**Single layers that contain tellurium: ionisation energy, effective hole mass and electron affinity**

Here we compare 8 single layers that contain tellurium. For each one the table gives the ionisation energy, effective hole mass and electron affinity. The values come from PBE calculations in GPAW 26.7.0.

| crystal | ionisation energy (eV) | hole mass (mₑ) | electron affinity (eV) |
|---|---|---|---|
| Sc2TeSe2 | 5.594 | 0.28 | 4.86 |
| CrSnTe3 | 4.906 | 0.23 | 4.60 |
| MnBi2Te2Se2 | 5.078 | 0.24 | 4.52 |
| MnSb2Te2Se2 | 4.909 | 0.37 | 4.48 |
| PtTe2 | 4.770 | 0.48 | 4.04 |
| Ge4TeSe3 | 4.397 | 0.22 | 3.40 |
| GeTe | 4.242 | 0.15 | 3.38 |
| Ge8Te5Se3 | 4.325 | 0.20 | 3.37 |

At the top of the effective hole mass scale stands PtTe2, with 0.48 mₑ. At the bottom stands GeTe, with 0.15 mₑ. Crystals with a larger effective hole mass mostly have a higher ionisation energy as well. An exception is PtTe2 against MnBi2Te2Se2. Its effective hole mass is larger (0.48 mₑ against 0.24 mₑ), yet its ionisation energy is lower (4.770 eV against 5.078 eV). Group the crystals. Those that contain germanium (3 of them) average 0.19 mₑ in effective hole mass. The remaining ones average 0.32 mₑ.